Table of entropy at 298 K, elastic constant C33, elastic constant C12 and formation energy for crystals that contain yttrium

The table lists the entropy at 298 K, elastic constant C33, elastic constant C12 and formation energy of 12 crystals that contain yttrium, calculated with PBEsol in Quantum ESPRESSO 7.5.

```
crystal,structure,entropy at 298 K (J/(K·mol of atoms)),C33 (GPa),C12 (GPa),formation energy (eV/atom)
CsYTe2,R-3m,48.1,56.96,15,-1.404
KYTe2,R-3m,43.9,47.62,16,-1.397
LiYTe2,R-3m,40.4,57.15,21,-1.311
LiYSe2,R-3m,35.1,68.91,28,-1.722
YPO4,I4_1/amd,15.6,365.81,32,-3.136
YVO4,I4_1/amd,19.2,317.33,50,-3.117
YCu5,P6/mmm,34.2,223.96,93,-0.194
YScN2,R3m,19.2,218.09,103,-1.614
YOF,R-3m,20.9,207.94,105,-3.962
YScInN3,P3m1,20.7,340.44,111,-1.245
YRu2Si2,I4/mmm,26.4,242.61,120,-0.933
YScGaN3,P3m1,19.9,375.68,138,-1.303
```

Crystals with a higher entropy at 298 K tend to have a lower elastic constant C33. YScInN3 has a higher entropy at 298 K than YScN2, 20.7 J/(K·mol of atoms) against 19.2 J/(K·mol of atoms), but a higher elastic constant C33, 340.44 GPa against 218.09 GPa. This runs against the trend. CsYTe2 marks the upper end of the entropy at 298 K range with 48.1 J/(K·mol of atoms), and YPO4 the lower end with 15.6 J/(K·mol of atoms). The 3 crystals that contain tellurium have a mean entropy at 298 K of 44.1 J/(K·mol of atoms). For the others, the mean is 23.5 J/(K·mol of atoms).